Maximum atomic spin moment and degree of spin polarisation near the Fermi level for a set of crystals of three elements

For 8 crystals of three elements, the table gives the maximum atomic spin moment and degree of spin polarisation near the Fermi level as obtained from BLYP calculations carried out with SIESTA. The atomic positions and cell shapes had already been relaxed with PBE before the present calculations. No calculation enters the mean atomic mass. It follows from the formula of each crystal.

```
crystal           max. spin moment of an atom (μB)  mean atomic mass (u)  degree of spin polarisation (%)
AlCo2Ir (P4/mmm)                               1.0                  84.3                             3.89
Zr3Hf4Mn (Pmm2)                                3.3                 130.3                             6.92
CoWGe (P-62m)                                  0.6                 105.1                            21.22
VWO4 (Cmmm)                                    1.6                  49.8                            55.93
Fe2CoPd (P4/mmm)                               2.9                  69.3                            61.27
InCo4Ge (P-6m2)                                1.3                  70.5                            65.28
CrCuF4 (Cmmm)                                  2.9                  31.9                            98.47
V3AlO6 (R3)                                    1.9                  27.6                            99.94
```

If the crystals are compared in pairs, the one with the higher mean atomic mass mostly has the lower degree of spin polarisation near the Fermi level. An exception is found in InCo4Ge and VWO4, where the crystal with the higher mean atomic mass, InCo4Ge (70.5 u against 49.8 u), has the higher degree of spin polarisation near the Fermi level, 65.28 % against 55.93 %.